Below are calculated surface energy, mean nearest-neighbour distance, minimum direct gap and electron affinity for 13 films with (110) faces. Method: r2SCAN, program: VASP.

| crystal | crystal structure | film | surface energy (J/m²) | mean nearest-neighbour distance (Å) | minimum direct gap (eV) | electron affinity (eV) |
|---|---|---|---|---|---|---|
| RbKIBr(110) | P4/mmm | 13.8 Å | 0.1 | 3.463 | 4.729 | 1.3 |
| RbBr(110) | CsCl type | 17.3 Å | 0.2 | 3.551 | 4.456 | 1.1 |
| SiO2(110) | I-42d | 10.6 Å | 2.2 | 1.587 | 4.404 | 4.1 |
| LaVO4(110) | I4_1/amd | 10.5 Å | 0.8 | 1.833 | 3.253 | 4.2 |
| MgO(110) | rock salt | 14.9 Å | 2.5 | 2.055 | 2.731 | 2.1 |
| Pb2SeS(110) | P4/mmm | 6.0 Å | 0.1 | 2.716 | 1.901 | 2.7 |
| InAs(110) | zinc blende | 4.3 Å | 0.5 | 2.589 | 1.894 | 3.5 |
| CuPN2(110) | I-42d | 4.6 Å | 1.7 | 1.672 | 1.620 | 4.0 |
| CdGeP2(110) | I-42d | 4.0 Å | 0.6 | 2.303 | 1.435 | 4.4 |
| K2O(110) | antifluorite | 6.7 Å | 0.4 | 2.682 | 1.415 | 1.3 |
| Sc4InN5(110) | I4/mmm | 6.8 Å | 1.3 | 2.214 | 1.373 | 2.6 |
| MgGeP2(110) | I-42d | 8.2 Å | 0.8 | 2.335 | 1.279 | 4.3 |
| YScInN3(110) | I4mm | 4.7 Å | 1.0 | 2.227 | 0.933 | 2.7 |

On the whole, surface energy goes down as mean nearest-neighbour distance goes up: where the mean nearest-neighbour distance is larger, the surface energy tends to be lower. MgO(110) and CuPN2(110) go against this. MgO(110) has the larger mean nearest-neighbour distance of the two (2.055 Å against 1.672 Å), yet its surface energy is higher: 2.5 J/m² against 1.7 J/m².